### Calculated mean nearest-neighbour distance and density of states near the Fermi level of crystals that contain niobium

For 13 crystals that contain niobium, the mean nearest-neighbour distance and density of states near the Fermi level were calculated with PBE, using SIESTA 5.4.2, and are given below. The column of mean atomic mass was derived from the formulas alone.

| crystal | structure | mean nearest-neighbour distance (Å) | DOS within 0.2 eV of the Fermi level (states/eV per atom) | mean atomic mass (u) |
|---|---|---|---|---|
| Ta3Nb3Sn2 | R32 | 2.7428 | 1.303 | 132.37 |
| Nb4Ru2CN | P-3m1 | 2.3243 | 0.704 | 74.97 |
| Nb3Ir | Pm-3n | 2.6585 | 0.666 | 117.73 |
| TiNbMoN3 | Imm2 | 2.1235 | 0.506 | 46.46 |
| Ti2Nb3N5 | I4/mmm | 2.1551 | 0.448 | 44.45 |
| TaNb2VSi4 | Pmm2 | 2.6102 | 0.440 | 66.26 |
| Nb2CS | P6_3/mmc | 2.3182 | 0.428 | 57.47 |
| TaNbWC3 | P3m1 | 2.2139 | 0.411 | 82.29 |
| ZrTiNbN3 | Imm2 | 2.1825 | 0.403 | 45.67 |
| Zr2HfNbN4 | Cmmm | 2.2578 | 0.375 | 63.73 |
| ZrNbCN | I4_1md | 2.2354 | 0.330 | 52.54 |
| NbNiWSi6 | I4mm | 2.4794 | 0.227 | 55.99 |
| Nb2WCN2 | P3m1 | 2.2080 | 0.190 | 68.28 |

The largest mean nearest-neighbour distance in the table, 2.7428 Å, was found for Ta3Nb3Sn2. The smallest, 2.1235 Å, was found for TiNbMoN3. The mean atomic mass tended to follow the mean nearest-neighbour distance. Crystals whose mean nearest-neighbour distance was larger generally showed a higher mean atomic mass. NbNiWSi6 and TaNbWC3 went against this. With a mean nearest-neighbour distance of 2.4794 Å, NbNiWSi6 exceeded TaNbWC3, at 2.2139 Å, yet the mean atomic mass of NbNiWSi6 was 55.99 u and thus lower than the 82.29 u of TaNbWC3.